Below are calculated values for 8 point defects in crystals that contain sulfur. The table gives the gap between filled and empty levels and outward shift of the neighbours, computed with PBE+D3(BJ) in VASP 6.6.1.

```
crystal    crystal structure                                                      defect  gap between filled and empty levels (eV)  mean outward shift of neighbours (Å)
WMo3Se4S4               P3m1           Se-on-Mo antisite (next to 6 S), cell of 36 atoms                                       0.0                                 0.122
SnSeS                   P3m1            Se-on-S antisite (site 4 of 4), cell of 36 atoms                                       0.4                                 0.035
W2Se3S                  P3m1            S-on-W antisite (next to 6 Se), cell of 24 atoms                                       0.0                                 0.030
Sn2SeS3                 P3m1  Se-on-Sn antisite (next to 3 S and 3 Se), cell of 24 atoms                                       0.7                                −0.021
TiSnSe2S2               P3m1                         Se-on-Sn antisite, cell of 24 atoms                                       0.0                                −0.025
WMo3Se2S6               P3m1                  Mo vacancy (site 3 of 3), cell of 35 atoms                                       0.0                                −0.028
Mo2Te2SeS               P3m1           Se-on-Te antisite (site 1 of 2), cell of 24 atoms                                       0.2                                −0.035
Ga4TeSeS2                R3m                                Se vacancy, cell of 31 atoms                                       0.0                                −0.188
```

Of all crystals in the table, the Se-on-Mo antisite in WMo3Se4S4 has the largest outward shift of the neighbours and the Se vacancy in Ga4TeSeS2 the smallest. No clear link between the outward shift of the neighbours and the gap between filled and empty levels appears in these results. The mean outward shift of the neighbours is 0.041 Å for the 3 crystals that contain tungsten, and −0.047 Å for the others.